Electron affinity, band gap and ionisation energy of films with (10-10) faces

The table below lists the electron affinity, band gap and ionisation energy of 11 films with (10-10) faces, calculated with LDA in SIESTA 5.4.2. The structures used here had been relaxed beforehand with PBEsol.

```
crystal            crystal structure              film  electron affinity (eV)  band gap (eV)  ionisation energy (eV)
Li2ZrF6(10-10)                 P-31m             4.3 Å                   2.055            6.7                    8.77
AlN(10-10)                  wurtzite            13.5 Å                   3.080            2.8                    5.91
Mg2Zn3CdO6(10-10)               P31m             5.0 Å                   3.905            1.9                    5.84
ZnTe(10-10)                   P6_3mc            11.1 Å                   3.945            1.4                    5.32
SiC(10-10)                    P6_3mc   8.0 Å, H-capped                   2.458            2.7                    5.16
CdPb2SeS2(10-10)               P-3m1            14.2 Å                   4.255            0.8                    5.04
HgS(10-10)                    P6_3mc             7.2 Å                   4.765            0.2                    4.97
SiGe5C6(10-10)                  P31m             9.5 Å                   4.356            0.4                    4.76
GeC(10-10)                  wurtzite   5.6 Å, H-capped                   1.636            3.0                    4.66
SiGe3(10-10)                  P6_3mc  10.3 Å, H-capped                   3.684            0.8                    4.47
NaLi2H3(10-10)                 P-3m1             7.9 Å                   1.214            2.3                    3.53
```

Crystals with a larger electron affinity mostly had a smaller band gap, though not in every case. Comparing Li2ZrF6(10-10) with NaLi2H3(10-10) gave an exception. Li2ZrF6(10-10) had a larger electron affinity, 2.055 eV against 1.214 eV, and still a band gap that was larger, 6.7 eV against 2.3 eV. The electron affinity ranged from 1.214 eV for NaLi2H3(10-10) to 4.765 eV for HgS(10-10).